Comparing crystals that contain yttrium by formation energy and effective electron mass

For 13 crystals that contain yttrium, we calculated the formation energy and effective electron mass with PBEsol, using Quantum ESPRESSO, and gathered the results in the table.

```
crystal      structure  formation energy (eV/atom)  electron mass (mₑ)
YAlO3             R-3c                      -3.414                 1.0
YInN2             C2/m                      -0.858                 0.1
Y3Sc2InN6         P2/m                      -1.570                 0.2
LaYTe3            P3m1                      -1.338                 0.3
YAl2InN4          P2/m                      -0.961                 0.3
Y2Sc4AlGaN8         P1                      -1.602                 0.3
Y2Si2O7           C2/m                      -3.332                 0.5
LaYV2O8          I-4m2                      -3.096                 1.1
Y2HfSiO7            Cm                      -3.428                 0.5
YAl2InN4          C2/m                      -0.969                 0.5
YScGa4N6            Cm                      -0.937                 0.5
YIn2N3           P-3m1                      -0.546                 0.1
Y2Sc3InN6           Cm                      -1.595                 0.3
```

YIn2N3 has the highest formation energy in the table, at -0.546 eV/atom, and Y2HfSiO7 the lowest, at -3.428 eV/atom. Crystals with a higher formation energy tend to have a smaller effective electron mass, though not in every case. Not every crystal fits. YAl2InN4 (C2/m) has a formation energy of -0.969 eV/atom and Y2Sc4AlGaN8 one of -1.602 eV/atom, so the formation energy of YAl2InN4 (C2/m) is higher. Yet the effective electron mass of YAl2InN4 (C2/m) is larger: 0.5 mₑ against 0.3 mₑ. The 4 crystals that contain oxygen have a mean formation energy of -3.317 eV/atom, compared with -1.153 eV/atom for the rest. Take YAlO3 and Y2HfSiO7. Their formation energies are almost equal, at -3.414 eV/atom and -3.428 eV/atom, while their effective electron masses, at 1.0 mₑ and 0.5 mₑ, are clearly different.